## Lattice parameter a, formation energy, bulk modulus and longitudinal speed of sound of crystals of space group Aem2: calculated values

The table lists the lattice parameter a, formation energy, bulk modulus and longitudinal speed of sound of 10 crystals of space group Aem2, as calculated at the PET-OMat-S level with UPET 0.3.1.

| crystal | a (Å) | formation energy (eV/atom) | bulk modulus (GPa) | longitudinal speed of sound (km/s) |
|---|---|---|---|---|
| VMoSi2Ge2 | 9.1653 | -0.255 | 162 | 6.948 |
| ScAl2InN4 | 6.7206 | -1.084 | 154 | 7.597 |
| MgGePb2N4 | 7.2443 | 0.173 | 92 | 4.074 |
| BeCu2SnSe4 | 7.9974 | -0.344 | 57 | 4.033 |
| Zn2GeSnAs4 | 8.2668 | -0.142 | 53 | 4.231 |
| ZrZnCu2Se4 | 7.9941 | -0.576 | 53 | 3.626 |
| CdAg2SnSe4 | 8.6916 | -0.291 | 40 | 3.221 |
| MgZnCd2Te4 | 9.1711 | -0.564 | 36 | 3.316 |
| GaCuSiSe4 | 8.0447 | -0.411 | 35 | 3.665 |
| CdAg2SiTe4 | 8.9750 | -0.127 | 35 | 3.036 |

The bulk modulus and the longitudinal speed of sound are found to rise together in most cases. A departure from this tendency is seen for CdAg2SnSe4 and GaCuSiSe4. Although the bulk modulus of CdAg2SnSe4 (40 GPa) is higher than that of GaCuSiSe4 (35 GPa), its longitudinal speed of sound is lower, at 3.221 km/s against 3.665 km/s. For the 3 entries that contain cadmium, the bulk modulus averages 37 GPa. The remaining entries average 87 GPa.